**Films with (11-20) faces: surface energy and mean nearest-neighbour distance**

Here are surface energy and mean nearest-neighbour distance for 17 films with (11-20) faces. None of these are measured. They were calculated with SevenNet-0 in SevenNet 0.13.0.

| crystal | crystal structure | film | surface energy (J/m²) | mean nearest-neighbour distance (Å) |
|---|---|---|---|---|
| NaNbO2(11-20) | P6_3/mmc | 7.4 Å | 1.46 | 2.11 |
| In3SbAsN(11-20) | P3m1 | 6.3 Å | 0.21 | 2.45 |
| AgAu(11-20) | WC type | 8.8 Å | 0.85 | 2.84 |
| HfMoN2(11-20) | P-6m2 | 9.0 Å | 0.47 | 2.05 |
| Al2AsP(11-20) | R3m | 11.8 Å | 0.70 | 2.38 |
| Li5Al4(11-20) | P-3m1 | 6.7 Å | 0.73 | 2.70 |
| CaGe2(11-20) | R-3m | 6.0 Å | 0.51 | 2.70 |
| ZrTiInN(11-20) | P-6m2 | 6.4 Å | 1.42 | 2.31 |
| MnCo(11-20) | WC type | 7.3 Å | 2.24 | 2.42 |
| NiPd(11-20) | R-3m | 6.6 Å | 1.60 | 2.48 |
| LiGaO2(11-20) | R-3m | 7.3 Å | 1.38 | 1.95 |
| GaBAs2(11-20) | R3m | 3.7 Å | 0.32 | 2.13 |
| CaIF(11-20) | P6_3/mmc | 5.5 Å | 0.12 | 2.51 |
| AlB2SbP2(11-20) | P3m1 | 5.4 Å | 0.50 | 2.03 |
| BaPbSeS(11-20) | R3m | 6.8 Å | 0.48 | 2.83 |
| Al2CS(11-20) | R3m | 6.9 Å | 0.92 | 1.99 |
| YAl2Si2(11-20) | P-3m1 | 6.3 Å | 0.91 | 2.60 |

Sorting by surface energy gives no clear order in mean nearest-neighbour distance. The two look unrelated in this set. The mean nearest-neighbour distance ranges from 1.95 Å for LiGaO2(11-20) to 2.84 Å for AgAu(11-20). Al2CS(11-20) and YAl2Si2(11-20) have nearly the same surface energy: 0.92 J/m² and 0.91 J/m². Their mean nearest-neighbour distance differs clearly: 1.99 Å against 2.60 Å.